Results for crystals that contain titanium: density of states near the Fermi level and net spin moment per atom

This table holds calculated density of states near the Fermi level and net spin moment per atom for 14 crystals that contain titanium. The method was LDA, run in CP2K. Before these calculations, the structures had been relaxed with PBE.

```
crystal      structure  DOS within 0.2 eV of the Fermi level (states/eV per atom)  net moment per atom (μB)
La2TiFeO6       P4/mmm                                                       0.30                      0.34
TiCr3O6             R3                                                       0.42                      0.20
TiMnCo2        Heusler                                                       0.48                      1.25
YTiO3             P3m1                                                       0.49                      0.17
TiVO4             Cmmm                                                       0.49                      0.17
Ti2CrN3          P-3m1                                                       0.51                      0.37
TiVO4            I-4m2                                                       0.54                      0.16
TiMnBiAs          P3m1                                                       0.73                      0.92
Ti2Al2Cu3Ag         Pm                                                       0.78                      0.00
TiFe2BiO6           R3                                                       0.85                      0.02
TiV3SnC3          P3m1                                                       0.87                      0.23
TiAlNiCu          P4mm                                                       0.93                      0.00
TiVCrN3           P3m1                                                       0.94                      0.00
TiCo4Ge          P-6m2                                                       1.11                      0.00
```

Where the density of states near the Fermi level is higher, the net spin moment per atom is mostly smaller. Check TiMnBiAs and TiCr3O6 for yourself. TiMnBiAs has the higher density of states near the Fermi level (0.73 states/eV per atom, against 0.42 states/eV per atom for TiCr3O6), yet its net spin moment per atom (0.92 μB) is larger than that of TiCr3O6 (0.20 μB).